Table of densities of states near the Fermi level for crystals that contain copper

Calculations with PBE+D3(BJ) in CP2K 2026.2 gave the densities of states near the Fermi level listed here for 10 crystals that contain copper. Before these calculations, the crystal structures were relaxed with PBE. The mean atomic mass was not a calculated result but followed from the formula.

| crystal | mean atomic mass (u) | DOS within 0.2 eV of the Fermi level (states/eV per atom) |
|---|---|---|
| CeZnCu (Imm2) | 90 | 1.726 |
| InCu (CsCl type) | 89 | 0.413 |
| Cu3AuSn4 (P-3m1) | 108 | 0.348 |
| CuAu (CsCl type) | 130 | 0.322 |
| CuAuSn (I4/mmm) | 126 | 0.306 |
| Cu3Sn (Pmmn) | 77 | 0.279 |
| LaAl3Cu (I4mm) | 57 | 0.268 |
| MgAl2Cu (Cmcm) | 35 | 0.263 |
| Li4CuAgBi2 (R3m) | 77 | 0.062 |
| GaInCuO4 (R3m) | 45 | 0.049 |

A higher density of states near the Fermi level tended to go with a higher mean atomic mass. CeZnCu and CuAu went against this. CeZnCu had the higher density of states near the Fermi level, 1.726 states/eV per atom against 0.322 states/eV per atom, but its mean atomic mass, 90 u, was lower than the 130 u of CuAu. InCu and CuAuSn likewise departed from the tendency. With 0.413 states/eV per atom, InCu had a higher density of states near the Fermi level than CuAuSn, which had 0.306 states/eV per atom, but the mean atomic mass of InCu (89 u) was lower than that of CuAuSn (126 u).